For 10 point defects in crystals that contain silicon, the maximum atomic spin moment and gap between filled and empty levels given below were calculated with LDA using GPAW 26.7.0. Each crystal structure had been relaxed with PBE beforehand.

```
crystal    crystal structure                            defect  max. spin moment of an atom (μB)  gap between filled and empty levels (eV)
HfTiSi2O8               Cmmm  F interstitial, cell of 25 atoms                             0.229                                     0.081
Si2GeO6                   C2                           4.17% H                             0.206                                     0.537
Si3GeO8                   C2                           6.25% N                             0.300                                     0.574
Si3Ge3N8                P31c        Sb-doped, cell of 28 atoms                             0.165                                     0.000
SiGeO4                   I-4         B-doped, cell of 30 atoms                             0.142                                     0.000
LuScSi2O7                 C2  F interstitial, cell of 34 atoms                             0.080                                     0.000
Hf2SiGeO8                I-4        Ta-doped, cell of 24 atoms                             0.661                                     0.246
Si2GeN4                I-42d                          12.5% In                             0.064                                     0.000
ZrSi5N8                  I-4  N interstitial, cell of 29 atoms                             0.147                                     0.047
SiO2                P4_12_12                          12.5% Sb                             0.184                                     0.426
```

Comparing any two crystals, the one with the larger gap between filled and empty levels usually has the larger maximum atomic spin moment too. Si2GeO6 with 4.17% H and Ta-doped Hf2SiGeO8 go against this tendency: Si2GeO6 with 4.17% H has the larger gap between filled and empty levels (0.537 eV against 0.246 eV), yet its maximum atomic spin moment, 0.206 μB, is smaller than that of Ta-doped Hf2SiGeO8, 0.661 μB. The 7 crystals that contain oxygen have a mean gap between filled and empty levels of 0.266 eV, the others one of 0.016 eV.